Computed density of states near the Fermi level and Fermi velocity, crystals that contain tin

The table lists the density of states near the Fermi level and Fermi velocity of 6 crystals that contain tin, calculated with PBEsol in ABINIT. Before these calculations, the structures were relaxed with PBE. The mean atomic masses were not computed but derived from the formulas.

```
crystal                DOS within 0.2 eV of the Fermi level (states/eV per atom)  mean atomic mass (u)  mean Fermi velocity (×10⁵ m/s)
ZnSnTe2 (P4/mmm)                                                           0.600                   110                            7.08
ZnSnSe2 (P4/mmm)                                                           0.499                    86                            5.56
ZnNiRuSn (P4mm)                                                            0.415                    86                            4.91
SiSn (R-3m)                                                                0.235                    73                            4.62
ZnFeNiSn (P4mm)                                                            0.772                    75                            2.87
TiFeSn (half-Heusler)                                                      1.132                    74                            2.00
```

Fermi velocity and mean atomic mass mostly change together, with higher Fermi velocities going along with higher mean atomic masses. SiSn and ZnFeNiSn go against this. SiSn has the higher Fermi velocity (4.62 ×10⁵ m/s against 2.87 ×10⁵ m/s), yet its mean atomic mass, 73 u, is lower than that of ZnFeNiSn, 75 u. The Fermi velocity ranges from 2.00 ×10⁵ m/s for TiFeSn to 7.08 ×10⁵ m/s for ZnSnTe2.